### Computed Poisson's ratio, elastic constant C11 and estimated Vickers hardness of selected crystals of space group P3m1

The data set contains 10 crystals of space group P3m1. For each, the Poisson's ratio, elastic constant C11 and estimated Vickers hardness were calculated with PBEsol, using the unnamed plane-wave code.

```
crystal      Poisson's ratio  C11 (GPa)  estimated Vickers hardness (GPa)
AlGa3PN3              0.2706        258                              12.0
Al2Ga4P3N3            0.2736        198                               9.4
GaAlP2                0.2656        156                               7.2
GaAlAs2               0.2619        130                               6.0
Ge3Sn2C               0.2698        119                               5.7
AlGaIn4P6             0.2878        121                               5.3
AlGa3In2As6           0.2740        110                               5.0
Al3Sb2As              0.2767        102                               4.6
In4SbAs2P             0.3057         86                               3.6
GaInSb2               0.2827         78                               3.5
```

Within the table, the Poisson's ratio is highest for In4SbAs2P, at 0.3057, and lowest for GaAlAs2, at 0.2619. The Poisson's ratio and the estimated Vickers hardness broadly move in opposite directions: where the Poisson's ratio is higher, the estimated Vickers hardness is usually lower.

AlGa3PN3 and GaAlAs2 run against the tendency: with a Poisson's ratio of 0.2706 against 0.2619, AlGa3PN3 has the higher Poisson's ratio, whereas its estimated Vickers hardness, 12.0 GPa against 6.0 GPa, is higher. Another exception is found for Al2Ga4P3N3 and Ge3Sn2C. Of the two, Al2Ga4P3N3 has the higher Poisson's ratio, at 0.2736 against 0.2698, while its estimated Vickers hardness (9.4 GPa) is higher than that of Ge3Sn2C (5.7 GPa).